The table below lists the formation energy and mean nearest-neighbour distance of 11 crystals that contain bismuth, as calculated with PBE+D4 in CP2K. It should be kept in mind that the mean atomic mass follows from the formula alone and is not a computed result.

| crystal | structure | mean atomic mass (u) | formation energy (eV/atom) | mean nearest-neighbour distance (Å) |
|---|---|---|---|---|
| InBi | Pmmn | 161.9 | 0.01 | 3.1137 |
| BiSbTe3 | R3m | 142.7 | −0.17 | 3.0846 |
| Ba6Bi2PN | P-6m2 | 128.7 | −0.85 | 3.0485 |
| Ba6Bi2PN | P-3m1 | 128.7 | −0.84 | 3.0203 |
| BiSe3 | R3m | 111.5 | 0.06 | 2.9351 |
| BiSb3Te4Se2 | Cm | 124.3 | −0.21 | 2.9196 |
| BiSb3Te2Se2S2 | Cm | 105.2 | −0.25 | 2.8381 |
| BiSb3Se2S4 | Cm | 86.0 | −0.36 | 2.7601 |
| Cu2BiSbTe4 | P2_1/m | 121.0 | −0.09 | 2.6472 |
| LiBiCl4 | C2/m | 59.6 | −1.37 | 2.6351 |
| Al2In2BiSbAs2 | Pmm2 | 95.5 | −0.10 | 2.6025 |

On the whole, crystals with a higher mean atomic mass also have a larger mean nearest-neighbour distance. The tendency does not hold in every case. Compare Cu2BiSbTe4 and BiSb3Te2Se2S2: the former has the higher mean atomic mass (121.0 u against 105.2 u), but its mean nearest-neighbour distance is smaller (2.6472 Å against 2.8381 Å). Among these crystals, InBi has the largest mean nearest-neighbour distance and Al2In2BiSbAs2 the smallest.